Below are calculated values for 8 crystals of three elements. The table gives the formation energy and volume per atom, computed with PBEsol in VASP. The mean atomic mass is not a result of the calculations. It follows from the formula.

```
crystal    structure  mean atomic mass (u)  formation energy (eV/atom)  volume per atom (Å³)
ZnNiTe2        P-3m1                    95                     -0.1175                20.082
HfTi5Sn4        P4/m                    89                     -0.3312                19.267
ZrFe2Sn2      I4/mmm                    88                      0.0145                18.137
NiIr4Si10       I4/m                    74                     -0.5579                14.786
LiInCl2       P4/mmm                    48                     -1.1531                21.279
Ca2AgO3         C2/m                    39                     -2.0879                13.279
TiMo2B6         R-3m                    34                     -0.6309                 8.546
MgZn2O3       Cmc2_1                    34                     -1.9015                11.856
```

At the top of the range in volume per atom is LiInCl2, with 21.279 Å³. At the bottom is TiMo2B6, with 8.546 Å³. The volume per atom and the mean atomic mass tend to rise together. A larger volume per atom usually comes with a higher mean atomic mass. Compare LiInCl2 with HfTi5Sn4. The volume per atom is 21.279 Å³ for LiInCl2 and 19.267 Å³ for HfTi5Sn4. The mean atomic mass is 48 u for LiInCl2 and 89 u for HfTi5Sn4, so it is lower for the crystal with the larger volume per atom.